This entry gives mean nearest-neighbour distance, minimum direct gap and effective electron mass for 16 crystals that contain silicon. The values come from PBEsol calculations in Quantum ESPRESSO.

```
crystal           mean nearest-neighbour distance (Å)  minimum direct gap (eV)  electron mass (mₑ)
ZrSi2GeO8 (Imm2)                               1.8035                      2.7               0.434
Zr2SiGeO8 (Pmmm)                               1.9229                      1.4               0.384
HfSiO4 (R-3m)                                  1.9506                      1.7               0.837
SiGeO4 (C222_1)                                1.6487                      4.4               0.524
Ru2Si3 (Pbcn)                                  2.3418                      0.5               1.316
Si3Ge3N8 (Cc)                                  1.7689                      3.4               0.383
SiSe2 (P3_221)                                 2.3017                      1.6               0.424
Si2Ge (P3m1)                                   2.3722                      1.2               0.269
SiGeO4 (C2/m)                                  1.8070                      3.0               0.359
ZrSi2C3 (P6_3mc)                               1.9370                      0.6               0.480
SiSe2 (C2)                                     2.2915                      1.6               0.480
Si3GeO8 (Pmmm)                                 1.7859                      3.9               0.433
Si3Sn3N8 (R3)                                  1.8070                      1.5               0.230
SiO2 (Fd-3m)                                   1.6097                      5.5               0.591
ZrSiO4 (P2_1)                                  1.7872                      2.4               1.250
Ag2SiF6 (Fm-3m)                                1.9294                      2.5               0.474
```

No clear trend connects effective electron mass with minimum direct gap for these crystals. Split the table by whether the crystals contain germanium. The 7 that do have a mean effective electron mass of 0.398 mₑ. The others average 0.676 mₑ. Ru2Si3 has the largest effective electron mass in the table, 1.316 mₑ. Si3Sn3N8 has the smallest effective electron mass, 0.230 mₑ.